Below, 21 crystals of three elements are compared by their Debye temperature, minimum optical phonon frequency and shear modulus, each calculated with PET-OMat-S as implemented in UPET.

| crystal | elastic Debye temperature (K) | min. optical phonon at Γ (cm⁻¹) | shear modulus (GPa) |
|---|---|---|---|
| La2CuAu (P4/mmm) | 172.86 | 50.1 | 20.2 |
| Mn2TeS (Cm) | 179.93 | 34.3 | 10.8 |
| In2AsP (P-4m2) | 261.59 | 59.6 | 28.6 |
| ScInS2 (P6_3/mmc) | 295.17 | 32.8 | 26.0 |
| Si3Ge4Sn3 (R3m) | 305.72 | 38.1 | 35.0 |
| Fe2CoPt (Immm) | 312.59 | 54.1 | 56.6 |
| Zn2NiCu (Pmmm) | 319.12 | 125.6 | 41.1 |
| TiNbS4 (Cmmm) | 330.58 | 57.6 | 26.6 |
| Si7Ge3Sn4 (Imm2) | 333.23 | 37.8 | 36.6 |
| ZrRuSi2 (Pmn2_1) | 395.72 | 69.7 | 58.1 |
| Ni6SiS2 (I4mm) | 436.99 | 53.3 | 61.2 |
| NbAlCo2 (P4/mmm) | 469.03 | 160.9 | 83.6 |
| Co6WMo (P4/mmm) | 484.22 | 130.6 | 123.8 |
| TiTaO4 (Pnc2) | 484.27 | 58.7 | 75.8 |
| WMoN2 (P-6m2) | 498.50 | 88.7 | 130.9 |
| YGa5N6 (Cm) | 502.42 | 94.3 | 70.6 |
| Hf2CrN3 (P-3m1) | 526.41 | 98.2 | 143.8 |
| V2Si3Ge (C2) | 661.00 | 160.1 | 122.2 |
| CrMo3N4 (P2/m) | 759.18 | -140.3 | 204.1 |
| AlFeO3 (R32) | 760.93 | 194.1 | 107.4 |
| YSc4N5 (I4/m) | 789.27 | 188.0 | 141.1 |

Broadly, crystals with a higher shear modulus also tend to have a higher Debye temperature. Not every crystal follows this pattern. Compare Co6WMo and YGa5N6, whose shear modulus values are 123.8 GPa and 70.6 GPa, respectively. Although the shear modulus of Co6WMo is higher, its Debye temperature (484.22 K) is lower than that of YGa5N6 (502.42 K). The tendency fails for WMoN2 and AlFeO3 too. Here WMoN2 is the one with the higher shear modulus, 130.9 GPa as opposed to 107.4 GPa, while its Debye temperature is lower than that of AlFeO3 (498.50 K and 760.93 K). Of all entries, YSc4N5 shows the highest Debye temperature, 789.27 K, and La2CuAu the lowest, 172.86 K.

The phonon frequencies below follow the usual convention, with imaginary frequencies written as negative numbers. A structure with such a value is not stable in the form shown.